The table lists the density of states near the Fermi level and work function of 10 films with (001) faces, which we calculate with PBEsol in GPAW 26.7.0.

\begin{tabular}{lrrrr}
\hline
crystal & crystal structure & film & DOS within 0.2 eV of the Fermi level (states/eV per atom) & work function (eV) \\
\hline
Pb(001) & – & 7 Å, Pb at the surface & 0.8 & 3.839 \\
W(001) & Pm-3n & 8.2 Å & 0.8 & 4.416 \\
Ni2PdSi3(001) & – & 8 Å, Pd at the surface & 0.4 & 4.652 \\
Nb(001) & bcc & 19.6 Å & 1.3 & 3.688 \\
Al(001) & fcc & 8.0 Å & 0.4 & 4.308 \\
Ga2Sn(001) & – & 7 Å, Ga at the surface & 0.4 & 4.377 \\
WMo(001) & Pmmm & 4.4 Å & 1.0 & 4.585 \\
ZrPt(001) & – & 8 Å, Pt at the surface & 0.8 & 4.159 \\
Pd3Bi2As4(001) & – & 9 Å, Bi at the surface & 0.5 & 4.387 \\
YAs(001) & – & 12 Å, Y at the surface & 0.1 & 4.050 \\
\hline
\end{tabular}

Sorting by the density of states near the Fermi level leaves the work function without any clear pattern. At 1.3 states/eV per atom, the density of states near the Fermi level of Nb(001) exceeds that of every other crystal here, and at 0.1 states/eV per atom, the density of states near the Fermi level of YAs(001) falls below all the rest.